The following table contains calculated values: the elastic constant C44 and Debye temperature of 15 crystals of space group R-3m, obtained with PET-OMat-S in UPET. The mean atomic mass follows from the formula and is therefore not a calculated result.

\begin{tabular}{lrrr}
\hline
crystal & C44 (GPa) & mean atomic mass (u) & elastic Debye temperature (K) \\
\hline
Ti2CrWC4 & 175.63 & 47.5 & 685.0 \\
MnCo2Ni2 & 85.07 & 58.0 & 493.6 \\
CoNi2Cu2 & 60.39 & 60.7 & 427.3 \\
Zr3TaN4 & 164.29 & 63.8 & 535.5 \\
Zr3Hf3N8 & 64.51 & 65.8 & 420.3 \\
Co2Ni2Pd & 76.13 & 68.3 & 443.0 \\
ErNbC2 & 161.37 & 71.0 & 560.1 \\
Hf3Mo2N5 & 190.37 & 79.7 & 415.0 \\
FePd & 60.33 & 81.1 & 351.0 \\
CuPTe2 & 37.41 & 87.4 & 251.6 \\
Ta2Nb2WP5 & 98.90 & 88.6 & 330.0 \\
HfVGe2 & 83.88 & 93.7 & 250.3 \\
NiCuTe2 & 37.76 & 94.4 & 220.1 \\
Hf5CN4 & 168.88 & 96.0 & 480.4 \\
Sn5Te3Se2 & 37.49 & 113.4 & 193.8 \\
\hline
\end{tabular}

- The elastic constant C44 ranges from 37.41 GPa for CuPTe2 to 190.37 GPa for Hf3Mo2N5.
- As the Debye temperature increases, the elastic constant C44 mostly increases too.
- MnCo2Ni2 and Hf3Mo2N5 form an exception: with Debye temperature values of 493.6 K and 415.0 K, the elastic constant C44 of MnCo2Ni2 (85.07 GPa) is lower than that of Hf3Mo2N5 (190.37 GPa).
- Zr3Hf3N8 and Hf3Mo2N5 have nearly the same Debye temperature (420.3 K and 415.0 K) but clearly different elastic constants C44: 64.51 GPa and 190.37 GPa.
- The 3 crystals that contain carbon have a mean elastic constant C44 of 168.63 GPa, while the others have one of 83.04 GPa.